Below are the band gaps of 17 crystals that contain gallium, as calculated using PBE in ABINIT. The geometries used here are those obtained from an earlier relaxation with PBEsol. The mean atomic mass is derived from the formula, not from the calculations.

```
crystal        structure  band gap (eV)  mean atomic mass (u)
GaAl3N4               Pm          3.578                    26
AlGaO3               R3m          2.771                    29
ScGa2BN4              Cm          2.168                    31
AlGaBP3             P3m1          0.898                    33
AlGa2N3           Cmc2_1          2.701                    35
AlGaCu2O4           P2/m          1.411                    36
GaAlP2               R3m          0.697                    40
ScAlGa2P4     I2_12_12_1          1.345                    42
GaInCu2O4          P-3m1          0.464                    47
Al3Ga3As2P4           Cm          1.365                    47
Ga3InAsP3           P3m1          0.720                    61
AlGaSbP             P3m1          0.000                    62
Ga2HgS4              I-4          1.703                    67
AlGa7SbAs5P2          Pm          0.277                    67
Ga2Se3              R-3c          0.000                    75
Al5GaSb6            P3m1          0.550                    78
GaInSbAs            P3m1          0.000                    95
```

For the 3 entries that contain nitrogen, the mean band gap is 2.816 eV. The remaining entries have a mean of 0.872 eV. There is a general tendency for the band gap to be smaller where the mean atomic mass is higher. This does not hold for every pair. Ga2HgS4 has the higher mean atomic mass (67 u against 40 u for GaAlP2), yet its band gap is larger: 1.703 eV against 0.697 eV. As a rule, PBE gives band gaps smaller than the measured ones.